Below you find the density and band gap of 8 crystals that contain selenium. None of these values were measured. They were calculated with PBE in VASP.

\begin{tabular}{lrrr}
\hline
crystal & structure & density (g/cm³) & band gap (eV) \\
\hline
ZnBe3Se4 & F-43m & 2.89 & 0.00 \\
Sc2SnSe5 & P-3m1 & 4.41 & 0.79 \\
GeSn3Se & Pm-3m & 4.97 & 0.00 \\
Sn2As2Se & P6/mmm & 5.74 & 0.00 \\
GeSn5Se6 & P-3m1 & 5.89 & 0.43 \\
PdSn2Se5 & I4/mcm & 6.47 & 0.05 \\
Mn2RuSe4 & R-3m & 6.74 & 0.00 \\
Pb4TeSe3 & I4/mmm & 7.86 & 0.29 \\
\hline
\end{tabular}

Sorting the crystals by density does not sort them by band gap. No clear link between the two appears here.